### The longitudinal speed of sound, elastic constant C12 and formation energy of crystals of three elements from calculation

The table lists the longitudinal speed of sound, elastic constant C12 and formation energy of 11 crystals of three elements, calculated with MACE-MPA-0 in MACE 0.3.16.

```
crystal   structure  longitudinal speed of sound (km/s)  C12 (GPa)  formation energy (eV/atom)
CoAgSn2       P-3m1                                 3.8         55                       0.007
Zn3Sb2P4      P-43m                                 3.8         44                       0.136
Sc5CoSb3   P6_3/mcm                                 4.5         60                      -0.744
GaAlAs2        P3m1                                 5.2         59                      -0.420
Ni2SiGe        Pmm2                                 5.6        145                      -0.299
TiGaCo2      P4/mmm                                 5.9         97                      -0.433
Hf5NbN6       P-3m1                                 5.9        191                      -1.692
CrAlNi6      P4/mmm                                 6.3         72                      -0.229
ZrHfN2       P4/mmm                                 6.5        225                      -1.777
GdY2N3        P-3m1                                 6.7         83                      -1.712
Sc3AlO        Pm-3m                                 7.1         57                      -1.523
```

A mean longitudinal speed of sound of 4.7 km/s was found for the 3 crystals that contain cobalt, and one of 5.9 km/s for the rest. Crystals with a higher formation energy mostly showed a lower longitudinal speed of sound. The tendency did not hold for CrAlNi6 compared with Sc5CoSb3: with a higher formation energy (-0.229 eV/atom against -0.744 eV/atom), CrAlNi6 had a higher longitudinal speed of sound, 6.3 km/s against 4.5 km/s.